PBE calculations in Quantum ESPRESSO supply the formation energy, mean nearest-neighbour distance and density for the 13 crystals that contain germanium of this table. The mean atomic mass is derived from the formula alone.

```
crystal    structure  formation energy (eV/atom)  mean atomic mass (u)  mean nearest-neighbour distance (Å)  density (g/cm³)
SiGeO4           I-4                       -2.16                  27.5                               1.6547            2.878
Si3Ge           Cmcm                        0.02                  39.2                               2.3866            3.074
SiGeCO6           P2                       -1.65                  23.2                               1.5041            3.080
Mg2TiGeO6         R3                       -2.51                  26.5                               1.9174            4.267
SiGe2PbO8         C2                       -1.63                  42.4                               1.7411            4.298
MgGeO3           R32                       -2.05                  29.0                               1.9534            4.806
Si2GeN4       spinel                       -0.66                  26.4                               1.8883            4.879
In2GeSnO7         Cm                       -1.55                  48.5                               1.9068            5.640
Zr2HfGeO8         P1                       -2.94                  46.8                               1.9633            6.731
SiGe2Pb3        P3m1                        0.32                 132.5                               2.7546            6.745
Pd2SiGe       P2_1/m                       -0.49                  78.4                               2.4786            8.224
PtGe2         P6/mmm                        0.25                 113.4                               2.7212           10.807
NiPtGe          P3m1                       -0.28                 108.8                               2.4183           12.379
```

At 12.379 g/cm³, the density of NiPtGe is the highest in the table. That of SiGeO4, at 2.878 g/cm³, is the lowest. The density and the mean atomic mass mostly rise together across the table. One exception is Si2GeN4. It has a higher density than Si3Ge, 4.879 g/cm³ against 3.074 g/cm³, but a lower mean atomic mass, 26.4 u against 39.2 u. Si3Ge has heavier atoms than Si2GeN4 and is still less dense. This follows from its larger volume per atom, 21.184 Å³ against 8.986 Å³, with density being mean atomic mass over volume per atom. A mean density of 4.529 g/cm³ holds for the 7 crystals that contain oxygen, and one of 7.685 g/cm³ for the others.

These calculations say nothing about whether every crystal listed can be made, and some are known only on paper.